### Films with (110) faces, density of states near the Fermi level and work function

Calculated with PBEsol in VASP, the density of states near the Fermi level and work function of 18 films with (110) faces are listed here.

| crystal | crystal structure | film | DOS within 0.2 eV of the Fermi level (states/eV per atom) | work function (eV) |
|---|---|---|---|---|
| NiIrSi2(110) | Pmm2 | 6.7 Å | 0.403 | 4.9 |
| ZnCu(110) | CsCl type | 10.3 Å | 0.344 | 4.8 |
| Ag3Au11Pd4(110) | – | 8 Å, Pd at the surface | 0.362 | 4.9 |
| TiVSi4(110) | F222 | 6.0 Å | 0.838 | 4.3 |
| AuPt(110) | – | 8 Å, Au at the surface | 0.920 | 5.6 |
| NbNiSi(110) | half-Heusler | 4.0 Å | 1.255 | 4.4 |
| Ta5As4(110) | I4/m | 20.8 Å | 0.405 | 4.1 |
| Ta5Nb9Au6(110) | – | 12 Å, Au at the surface | 1.036 | 4.7 |
| ZrHf2CN2(110) | I4mm | 9.1 Å | 0.203 | 2.6 |
| Ti2Al3Co(110) | P4mm | 4.1 Å | 1.177 | 4.1 |
| AlWAs(110) | I4mm | 9.3 Å | 0.617 | 4.2 |
| TaNbP2(110) | Pmm2 | 8.2 Å | 0.407 | 4.1 |
| InN(110) | rock salt | 4.9 Å | 0.366 | 4.7 |
| Sc5NiCu2Ag2(110) | – | 9 Å, Cu at the surface | 0.982 | 3.4 |
| TaW3(110) | Fm-3m | 9.0 Å | 0.728 | 4.8 |
| MnAlCdCu(110) | P4mm | 4.0 Å | 0.805 | 4.4 |
| In3Ag5Au(110) | – | 12 Å, In at the surface | 0.368 | 3.9 |
| V(110) | bcc | 12.6 Å | 1.625 | 4.9 |

Density of states near the Fermi level ranges from 0.203 states/eV per atom for ZrHf2CN2(110) to 1.625 states/eV per atom for V(110). Knowing the work function of a crystal here says little about its density of states near the Fermi level.